Data on crystals of two elements: minimum direct gaps

The minimum direct gaps of the 9 crystals of two elements in the following table are calculated values, obtained with PBEsol as implemented in FLEUR. The crystal structures used here had been relaxed beforehand with HSE06. The mean atomic mass listed in the table is not a result of the calculations but follows directly from the chemical formula.

```
crystal           minimum direct gap (eV)  mean atomic mass (u)
PbTe (rock salt)                     0.72                167.40
HfO2 (P4_2/nmc)                      4.63                 70.16
WO3 (ReO3 type)                      1.64                 57.96
In2O3 (R-3c)                         1.18                 55.53
TeO2 (P4_12_12)                      3.05                 53.20
ZnS (P6_3mc)                         1.95                 48.72
Al2O3 (R-3c)                         6.18                 20.39
SiO2 (rutile)                        5.62                 20.03
SiO2 (P4_12_12)                      5.62                 20.03
```

In general, a larger minimum direct gap goes along with a lower mean atomic mass in this set. HfO2 and In2O3 go against this: HfO2 has the larger minimum direct gap of the two (4.63 eV against 1.18 eV), yet its mean atomic mass is higher (70.16 u against 55.53 u). The minimum direct gap is largest for Al2O3, at 6.18 eV, and smallest for PbTe, at 0.72 eV.